Please find below the densities of states near the Fermi level of 16 crystals that contain phosphorus, which I calculated with LDA in VASP. Before these calculations, the structures were relaxed with PBE. I should add that the mean atomic mass comes from the formula, not from the calculations.

| crystal | mean atomic mass (u) | DOS within 0.2 eV of the Fermi level (states/eV per atom) |
|---|---|---|
| Ta4PBr (P4mm) | 139.1 | 0.649 |
| WP2 (Cmc2_1) | 81.9 | 0.183 |
| Ta2NbP3 (P-6m2) | 91.3 | 0.179 |
| MgIrP2 (R3m) | 69.6 | 0.494 |
| B4AsPN2 (R3m) | 22.1 | 0.060 |
| B3PN2 (Cm) | 15.2 | 0.215 |
| MgRhP2 (R3m) | 47.3 | 0.537 |
| Au2PbBiP (Amm2) | 168.2 | 0.432 |
| VMnP2 (P-3m1) | 42.0 | 0.826 |
| WP2 (C2/m) | 81.9 | 0.289 |
| MgOsP2 (R3m) | 69.1 | 0.910 |
| CaAg2P2 (I4/mmm) | 63.6 | 0.380 |
| V6AlP (Pm-3) | 45.5 | 1.378 |
| TaP (WC type) | 106.0 | 0.161 |
| Pb2PF (R-3m) | 116.1 | 0.044 |
| Ta3NbP4 (Pm) | 95.0 | 0.399 |

As far as this table shows, the mean atomic mass gives no clear indication of the density of states near the Fermi level. In the table, V6AlP has the highest density of states near the Fermi level and Pb2PF the lowest density of states near the Fermi level, with values of 1.378 states/eV per atom and 0.044 states/eV per atom respectively.